## A table of volume per atom and density for crystals of space group Cmmm

For each of 13 crystals of space group Cmmm, we calculated the volume per atom and density with PBE, using the unnamed code, and the results are collected in the table below.

| crystal | volume per atom (Å³) | density (g/cm³) |
|---|---|---|
| KBe2Br | 33.3 | 1.7 |
| SrSc3Zn | 31.8 | 3.0 |
| Ba2CdB2 | 42.3 | 3.2 |
| Si3As2 | 22.8 | 3.4 |
| Mg2Te3O | 32.0 | 3.9 |
| B3I2 | 23.9 | 4.0 |
| Ga2SiS | 18.2 | 4.5 |
| Ga2O | 17.9 | 4.8 |
| HfMnN2 | 15.9 | 6.8 |
| Cr | 12.3 | 7.0 |
| IrRuSi3 | 17.5 | 7.2 |
| Bi2S | 29.4 | 8.5 |
| CuMo7 | 15.4 | 9.9 |

The density ranges from 1.7 g/cm³ for KBe2Br up to 9.9 g/cm³ for CuMo7. As a rule, though not without exceptions, the crystals whose density is higher have a smaller volume per atom. Bi2S and Ga2O are an example that does not fit. Although the density of Bi2S is higher (8.5 g/cm³, versus 4.8 g/cm³ for Ga2O), its volume per atom is larger (29.4 Å³, versus 17.9 Å³). The higher density of Bi2S compared with Ga2O comes from its heavier atoms, with a mean atomic mass of 150.01 u against 51.81 u. This is enough to overcome the larger volume per atom of Bi2S, because density is simply mass per atom divided by volume per atom.